## Crystals that contain cobalt: calculated density and mean nearest-neighbour distance

For 10 crystals that contain cobalt, the density and mean nearest-neighbour distance were determined by calculation. The method was WC and the code was SIESTA. Values of the mean atomic mass are derived from the formula rather than from the calculations.

```
crystal,density (g/cm³),mean atomic mass (u),mean nearest-neighbour distance (Å)
CoPd (P4/mmm),10.76,82.7,2.617
CoCu (WC type),9.29,61.2,2.460
MnFe2CoNi8 (Pmmm),8.98,57.9,2.458
Co3Ge2Se2 (R-3m),7.76,68.6,2.374
Cd2CoNiSb8 (P-1),7.73,109.7,2.574
AlCo (CsCl type),6.28,43.0,2.453
Co2Ni3Si10 (I4/mmm),4.95,38.3,2.311
CoNi3Si8 (Cmmm),4.92,38.3,2.310
CaCoO2 (P4/mmm),4.82,32.8,2.031
Be12Co (I4/mmm),2.74,12.9,2.103
```

A higher density is, for the most part, accompanied by a larger mean nearest-neighbour distance. MnFe2CoNi8 and Cd2CoNiSb8 run counter to this tendency. The density of MnFe2CoNi8 (8.98 g/cm³) exceeds that of Cd2CoNiSb8 (7.73 g/cm³), whereas the mean nearest-neighbour distance of MnFe2CoNi8 (2.458 Å) is smaller than that of Cd2CoNiSb8 (2.574 Å). Of the crystals considered, CoPd has the highest density, at 10.76 g/cm³, whereas Be12Co has the lowest, at 2.74 g/cm³.